## Calculated Fermi velocity and bulk modulus of crystals of space group Fm-3m

The table below lists the Fermi velocity and bulk modulus of 9 crystals of space group Fm-3m, calculated with PBEsol in GPAW 26.7.0.

```
crystal,mean Fermi velocity (×10⁵ m/s),bulk modulus (GPa)
Li3Pb,8.33,27.9
GaFe3,2.60,201.1
In3Sb,10.62,47.2
Li3Ge,7.61,34.5
Ti3Ga,2.06,123.3
TaNb3,5.38,188.3
Nb3Mo,5.91,205.5
Li3Au,7.25,37.2
NaLi3,8.21,11.7
```

In most cases, a higher bulk modulus is accompanied by a lower Fermi velocity. Compared with Ti3Ga, Nb3Mo has the higher bulk modulus (205.5 GPa against 123.3 GPa) and nevertheless the higher Fermi velocity (5.91 ×10⁵ m/s against 2.06 ×10⁵ m/s), contrary to the tendency. The same irregularity appears for In3Sb relative to Li3Ge. Here In3Sb has the higher bulk modulus of the two, with 47.2 GPa against 34.5 GPa, and yet its Fermi velocity is higher, amounting to 10.62 ×10⁵ m/s as against 7.61 ×10⁵ m/s for Li3Ge.